### Crystals of the CsCl type: Grüneisen parameter and lattice parameter a

The Grüneisen parameter and lattice parameter a given here for 10 crystals of the CsCl type are computed values. They come from PBEsol calculations carried out with Quantum ESPRESSO 7.5.

```
crystal  Grüneisen parameter at 300 K  a (Å)
BaZn                            1.057  3.975
LaCd                            1.128  3.864
YMg                             1.206  3.756
NbW                             1.678  3.203
TaMo                            1.697  3.192
NbMo                            1.591  3.192
TiOs                            1.681  3.061
VMo                             1.618  3.033
CuPd                            2.211  2.961
AlNi                            1.926  2.862
```

Of all crystals listed, CuPd has the largest Grüneisen parameter (2.211). BaZn has the smallest Grüneisen parameter (1.057). There is an inverse tendency between Grüneisen parameter and lattice parameter a. Crystals with a larger Grüneisen parameter mostly show a smaller lattice parameter a. Compare TaMo with VMo. The Grüneisen parameter is 1.697 for TaMo and 1.618 for VMo. The lattice parameter a, however, is 3.192 Å for TaMo and 3.033 Å for VMo, so that of TaMo is larger. In the series VMo 1.618, NbMo 1.591, TaMo 1.697, one element moves down its group. The Grüneisen parameter does not change in one direction throughout.